For 14 crystals of space group Cmmm, we calculated the mean nearest-neighbour distance and density with PBEsol, running VASP. Here is what came out. Unlike the other columns, the mean atomic mass comes straight from the formula rather than from the calculations.

| crystal | mean atomic mass (u) | mean nearest-neighbour distance (Å) | density (g/cm³) |
|---|---|---|---|
| AlTl | 115.68 | 3.053 | 8.3 |
| Sb | 121.76 | 3.042 | 7.0 |
| CdAg7 | 108.44 | 2.865 | 10.6 |
| Ag3Au | 130.15 | 2.790 | 12.9 |
| Ti4Al3Si | 37.56 | 2.752 | 4.1 |
| NbCo2Mo | 76.68 | 2.622 | 9.8 |
| Fe2CoSn3 | 87.79 | 2.574 | 8.7 |
| YCoIr4 | 152.79 | 2.569 | 15.8 |
| Al4NiCuIr2 | 76.83 | 2.528 | 9.9 |
| MnFe14Co | 55.98 | 2.409 | 8.6 |
| GaCuCl4 | 45.84 | 2.374 | 3.7 |
| Ti2SnO | 57.61 | 2.193 | 6.2 |
| TiGe3O8 | 32.81 | 1.897 | 5.6 |
| Ti3SiO8 | 24.97 | 1.858 | 4.3 |

On the whole, the mean atomic mass follows the mean nearest-neighbour distance upward, although some crystals may not fit the trend. The trend does not hold for CdAg7 compared with YCoIr4. With 2.865 Å against 2.569 Å, CdAg7 has the larger mean nearest-neighbour distance, but its mean atomic mass of 108.44 u is lower than that of YCoIr4, which is 152.79 u.